Summary of Poisson's ratio and bulk modulus for crystals that contain selenium

Listed are 6 crystals that contain selenium with their Poisson's ratio and bulk modulus, as calculated by PET-OMat-S in UPET 0.3.1. Unlike the other values, the mean atomic mass was not calculated but taken from the formula.

| crystal | Poisson's ratio | mean atomic mass (u) | bulk modulus (GPa) |
|---|---|---|---|
| SnPb3TeSe2S (Pmmm) | 0.294 | 132.2 | 45.90 |
| Rb2Pt3Se4 (Fmmm) | 0.372 | 119.1 | 19.00 |
| ZnCd3Te3Se (R3m) | 0.326 | 108.0 | 38.16 |
| MgCd2Se2S (P-3m1) | 0.282 | 73.2 | 65.91 |
| MgZn2Se2S (Cmc2_1) | 0.312 | 57.5 | 55.62 |
| Na6ZnSe2S2 (Cmc2_1) | 0.310 | 38.7 | 27.74 |

Of the crystals listed, MgCd2Se2S has the highest bulk modulus, at 65.91 GPa, and Rb2Pt3Se4 the lowest, at 19.00 GPa. Crystals with a higher bulk modulus tend to have a lower Poisson's ratio, though not without exceptions. An exception is seen for ZnCd3Te3Se and Na6ZnSe2S2: ZnCd3Te3Se has the higher bulk modulus of the two (38.16 GPa against 27.74 GPa), yet its Poisson's ratio is higher (0.326 against 0.310).